## Films that contain iron and their computed work function, maximum atomic spin moment and density of states near the Fermi level

For 9 films that contain iron, we calculated work function, maximum atomic spin moment and density of states near the Fermi level with LDA as implemented in VASP 6.6.1, and the results are collected below. Before these calculations, the crystal structures were relaxed with a different method, PBEsol.

```
crystal,crystal structure,film,work function (eV),max. spin moment of an atom (μB),DOS within 0.2 eV of the Fermi level (states/eV per atom)
Fe4Co(001),I4/mmm,14.1 Å,4.349,2.77,1.192
Fe4Sn3Pb(10-11),–,"8 Å, Pb at the surface",4.432,2.15,1.091
Fe2B(101),I4/mcm,8.0 Å,4.732,2.32,0.938
MnFeTe2(10-10),P-3m1,3.5 Å,4.768,3.48,1.398
Mn2FeSn(100),Ama2,6.3 Å,4.769,2.79,1.494
FeGe(10-10),P6/mmm,15.6 Å,4.811,1.27,1.010
AlFe(110),CsCl type,6.2 Å,5.015,1.48,1.298
GaFe3(110),Fm-3m,8.0 Å,5.045,2.41,0.983
FeB4(010),Pnnm,13.2 Å,5.928,0.27,0.240
```

For the density of states near the Fermi level, the extremes are Mn2FeSn(100) (1.494 states/eV per atom) and FeB4(010) (0.240 states/eV per atom). If you compare crystals two at a time, the one with the larger maximum atomic spin moment mostly also has the higher density of states near the Fermi level. The tendency does not hold for GaFe3(110) compared with AlFe(110). Although the maximum atomic spin moment of GaFe3(110) is larger, at 2.41 μB against 1.48 μB, its density of states near the Fermi level of 0.983 states/eV per atom is lower than the 1.298 states/eV per atom of AlFe(110).